Minimum direct gap, electron affinity and ionisation energy of films with (11-20) faces

The following table gives calculated values of minimum direct gap, electron affinity and ionisation energy for 10 films with (11-20) faces. All calculations used r2SCAN+D3(BJ) and were run in the unnamed plane-wave code. Structural relaxation was carried out separately, with r2SCAN, prior to these calculations.

| crystal | crystal structure | film | minimum direct gap (eV) | electron affinity (eV) | ionisation energy (eV) |
|---|---|---|---|---|---|
| CdSnO3(11-20) | R-3 | 5.5 Å | 1.86 | 5.036 | 6.87 |
| In5P3N2(11-20) | R3m | 7.8 Å | 0.92 | 4.498 | 5.38 |
| In3AsP2(11-20) | P3m1 | 6.4 Å | 1.15 | 4.458 | 5.32 |
| ZnCdSeS(11-20) | R3m | 10.0 Å | 1.98 | 4.012 | 5.99 |
| Ga3InSb2As2(11-20) | P3m1 | 10.7 Å | 0.89 | 4.006 | 4.90 |
| Zn2Cd3Se2S3(11-20) | R3m | 8.1 Å | 2.14 | 3.985 | 6.13 |
| LuGaO3(11-20) | R3c | 10.8 Å | 3.38 | 3.490 | 6.86 |
| ScGa3C3(11-20) | P-6m2 | 8.6 Å | 0.63 | 3.453 | 4.01 |
| ZnCdTe2(11-20) | P3m1 | 8.8 Å | 2.25 | 3.395 | 5.64 |
| Zn5Te4Se(11-20) | R3m | 4.2 Å | 2.88 | 2.813 | 5.69 |

The minimum direct gap is largest for LuGaO3(11-20) and smallest for ScGa3C3(11-20), at 3.38 eV and 0.63 eV respectively. The minimum direct gap and the ionisation energy tend to rise together: where the minimum direct gap is larger, the ionisation energy is usually higher too.

Compare Zn5Te4Se(11-20) and CdSnO3(11-20): the minimum direct gap is 2.88 eV for Zn5Te4Se(11-20) and 1.86 eV for CdSnO3(11-20), so Zn5Te4Se(11-20) has the larger minimum direct gap. Its ionisation energy, however, is lower: 5.69 eV against 6.87 eV. The 3 crystals that contain indium have a mean minimum direct gap of 0.99 eV. The others have a mean of 2.16 eV.